Table of elastic constant C33 and elastic constant C44 for crystals of space group P4/mmm

This table contains 9 crystals of space group P4/mmm. Their elastic constant C33 and elastic constant C44 were computed with SevenNet-l3i5 in SevenNet 0.13.0. Unlike the other columns, the mean atomic mass is derived directly from the formula rather than calculated.

| crystal | C33 (GPa) | C44 (GPa) | mean atomic mass (u) |
|---|---|---|---|
| NaLaSi2O6 | 223.40 | 149 | 31 |
| LiCuCl2 | 58.67 | 22 | 35 |
| BaAl4Si3 | 38.52 | 9 | 41 |
| La2TiFeO6 | 262.92 | 49 | 48 |
| CrW3O12 | 505.00 | 46 | 50 |
| LaAlGa2S6 | 94.61 | 0 | 50 |
| ZrTiPb2O6 | 279.07 | 69 | 65 |
| VPbSeO2 | 43.98 | 17 | 74 |
| Cd2SeS | 107.04 | 28 | 84 |

- Among the crystals listed, CrW3O12 has the highest elastic constant C33, at 505.00 GPa, and BaAl4Si3 the lowest, at 38.52 GPa.
- Crystals with a higher elastic constant C44 tend to have a higher elastic constant C33 as well.
- The tendency is not followed by NaLaSi2O6 and CrW3O12. Although the elastic constant C44 of NaLaSi2O6 is higher (149 GPa against 46 GPa), its elastic constant C33 is lower than that of CrW3O12 (223.40 GPa against 505.00 GPa).
- A further exception is formed by VPbSeO2 and LaAlGa2S6: VPbSeO2 has the higher elastic constant C44 of the two (17 GPa against 0 GPa), yet its elastic constant C33 is lower than that of LaAlGa2S6 (43.98 GPa against 94.61 GPa).
- Averaged over the 5 crystals that contain oxygen, the elastic constant C33 is 262.87 GPa, compared with 74.71 GPa for the rest of the table.